Formation energy and band gap of crystals of space group Pna2_1

For 15 crystals of space group Pna2_1, formation energy and band gap were computed at the r2SCAN level with GPAW, as listed below. Unlike the other columns, mean atomic mass follows directly from the formula.

```
crystal,mean atomic mass (u),formation energy (eV/atom),band gap (eV)
ScInO3,41.6,-2.787,3.29
MgZnO2,30.4,-2.246,2.73
AlAgO2,41.7,-2.071,1.25
MgCl2,31.7,-2.063,5.98
ZnCl2,45.4,-1.380,4.70
BeSiN2,16.3,-1.349,5.84
LiAlSe2,48.0,-1.263,3.79
LiGaSe2,58.7,-1.056,2.71
LiInSe2,69.9,-1.047,2.16
InAlN2,42.5,-0.839,2.06
TiWC,81.2,-0.549,0.00
VWC,82.3,-0.385,0.00
ZnP2,42.4,-0.337,1.66
CdP2,58.1,-0.202,1.63
WMoC,97.3,-0.127,0.00
```

Where the band gap is larger, the mean atomic mass is usually lower. The trend breaks for LiGaSe2 and AlAgO2. Although the band gap of LiGaSe2 is larger, at 2.71 eV against 1.25 eV, its mean atomic mass of 58.7 u is higher than the 41.7 u of AlAgO2. Another case is ZnCl2 against MgZnO2. The band gap is 4.70 eV for ZnCl2 and 2.73 eV for MgZnO2, so ZnCl2 has the larger band gap. Its mean atomic mass, however, is higher, at 45.4 u compared with 30.4 u for MgZnO2. Averaged over the 3 crystals that contain carbon, the band gap is 0.00 eV. The remaining entries average 3.15 eV. Down one group, with only one element changed, the band gap falls at each step: LiAlSe2 3.79 eV, LiGaSe2 2.71 eV, LiInSe2 2.16 eV.